## Net spin moment per atom, mean nearest-neighbour distance and density: results for crystals of two elements

Here are the calculated net spin moment per atom, mean nearest-neighbour distance and density of 6 crystals of two elements. Method: HSEsol, run in the unnamed code. The column with mean atomic mass needs no calculation. The formula fixes it.

```
crystal	structure	net moment per atom (μB)	mean nearest-neighbour distance (Å)	mean atomic mass (u)	density (g/cm³)
Co3Pt	Cu3Au type	1.565	2.58	92.97	12.69
Fe3Pt	Cu3Au type	2.450	2.65	90.65	11.50
ZrCo	CsCl type	0.506	2.78	75.08	7.57
VCo	CsCl type	0.996	2.49	54.94	7.70
CoSi	CsCl type	0.476	2.37	43.51	7.04
VO2	rutile	0.333	1.89	27.65	4.83
```

The net spin moment per atom is largest for Fe3Pt, with 2.450 μB, and smallest for VO2, with 0.333 μB. Crystals with a larger net spin moment per atom mostly have a higher density as well.

Fe3Pt is an exception. Its net spin moment per atom is larger than that of Co3Pt (2.450 μB against 1.565 μB), but its density is lower (11.50 g/cm³ against 12.69 g/cm³). The mean net spin moment per atom is 0.659 μB for the 3 crystals that belong to the CsCl type and 1.449 μB for the rest.